For 15 crystals of space group P2/m that contain tellurium, I calculated lattice parameter a, formation energy and density with PBE in VASP, and the table collects them. Mean atomic mass in the table comes from the formula, not from the calculations.

| crystal | mean atomic mass (u) | a (Å) | formation energy (eV/atom) | density (g/cm³) |
|---|---|---|---|---|
| Sc4Te3O3 | 61 | 7.529 | -1.9006 | 5.3 |
| Li2ScTaTe4 | 94 | 6.962 | -0.7879 | 6.4 |
| Zr2TiSnTe8 | 114 | 6.856 | -0.6163 | 5.9 |
| Pb4Te2SeS | 149 | 7.762 | -0.4686 | 7.8 |
| MgZnPb6Te8 | 147 | 7.804 | -0.4076 | 7.4 |
| Cd4Te2SeS | 102 | 7.166 | -0.3503 | 6.7 |
| ZnSnPb6Te8 | 153 | 7.885 | -0.3454 | 7.6 |
| Sn4Te2SeS | 105 | 7.555 | -0.3371 | 5.9 |
| ZnHgPb6Te8 | 158 | 8.065 | -0.3187 | 7.5 |
| GaInTe2 | 110 | 7.411 | -0.2474 | 6.4 |
| RuMoTe2Se2 | 102 | 5.560 | -0.2120 | 7.7 |
| Co3NiTe4 | 93 | 5.287 | -0.0867 | 8.7 |
| OsMoTe2Se2 | 117 | 5.521 | -0.0726 | 8.7 |
| GeSnSb4Te8 | 121 | 7.508 | -0.0245 | 6.5 |
| GeBiSbTe4 | 131 | 7.543 | 0.0052 | 6.9 |

- Of all entries, ZnHgPb6Te8 shows the largest lattice parameter a, 8.065 Å, and Co3NiTe4 the smallest, 5.287 Å.
- Crystals with a higher mean atomic mass mostly have a larger lattice parameter a as well, though not in every case.
- Compare OsMoTe2Se2 with Sc4Te3O3: OsMoTe2Se2 has the higher mean atomic mass, 117 u against 61 u, while its lattice parameter a of 5.521 Å is smaller than the 7.529 Å of Sc4Te3O3.
- Take Li2ScTaTe4 and Co3NiTe4: almost equal in mean atomic mass, at 94 u and 93 u, but clearly apart in lattice parameter a, at 6.962 Å and 5.287 Å.
- Mean lattice parameter a: 7.879 Å for the 4 crystals that contain lead, 6.809 Å for all the others.